**Calculated band gaps for crystals that contain sulfur**

Calculated band gaps for 11 crystals that contain sulfur. Method LAK, program VASP. Relaxation was done separately, with PBEsol. Mean atomic mass is not a calculated result. It follows from the formula.

| crystal | mean atomic mass (u) | band gap (eV) |
|---|---|---|
| NbCr2AlS6 (R3) | 41.62 | 0.00 |
| Li6Sb2Se3S3 (P1) | 44.16 | 2.38 |
| Ti2FeSeS3 (Cm) | 46.68 | 0.00 |
| K2PdS2 (Immm) | 49.75 | 1.56 |
| Sr6CSN2 (P4/mmm) | 59.78 | 0.52 |
| PtRuS4 (Cmmm) | 70.73 | 0.00 |
| LiLu4ScS8 (F-43m) | 72.02 | 2.70 |
| Zn2TeS (P3m1) | 72.60 | 1.03 |
| BaSrHf2S6 (P-6m2) | 77.43 | 0.44 |
| Zn3HgTe2S2 (P3m1) | 89.51 | 0.51 |
| Sb2S (Cmce) | 91.86 | 0.00 |

Similar band gap, different mean atomic mass: Sr6CSN2 (0.52 eV, 59.78 u) and Zn3HgTe2S2 (0.51 eV, 89.51 u). The table gives no clear link between band gap and mean atomic mass.